### A data brief on point defects in crystals that contain molybdenum: maximum atomic spin moment and maximum gap near the Fermi level

We calculated the maximum atomic spin moment and maximum gap near the Fermi level of 7 point defects in crystals that contain molybdenum with PBE, using SIESTA 5.4.2. The results are summarized in the table. All geometries had been relaxed with PBEsol prior to the calculations reported here.

\begin{tabular}{lrrrr}
\hline
crystal & crystal structure & defect & max. spin moment of an atom (μB) & max. gap near the Fermi level (eV) \\
\hline
CdMoSiO6 & P312 & O vacancy, cell of 26 atoms & 0.701 & 1.940 \\
MoS2 & – & Fe-doped, sheet, cell of 36 atoms & 1.177 & 0.678 \\
Ba3TiMoO8 & R3m & Ba vacancy (6-fold site), cell of 25 atoms & 0.621 & 2.705 \\
MoPbO4 & I4\_1/a & O vacancy, cell of 23 atoms & 1.352 & 1.645 \\
Mo2TeSeS2 & – & 8.33\% Fe, sheet & 1.251 & 0.357 \\
W3MoO12 & P4 & H interstitial, cell of 33 atoms & 0.713 & 0.704 \\
WMoO6 & P4mm & Mo vacancy, cell of 31 atoms & 2.107 & 0.591 \\
\hline
\end{tabular}

As a rule, the maximum atomic spin moment is smaller where the maximum gap near the Fermi level is larger, though the trend is not strict. For the O vacancy in MoPbO4 and Fe-doped MoS2, the relation is reversed. The maximum gap near the Fermi level of the O vacancy in MoPbO4 is larger (1.645 eV against 0.678 eV), but its maximum atomic spin moment is larger (1.352 μB against 1.177 μB).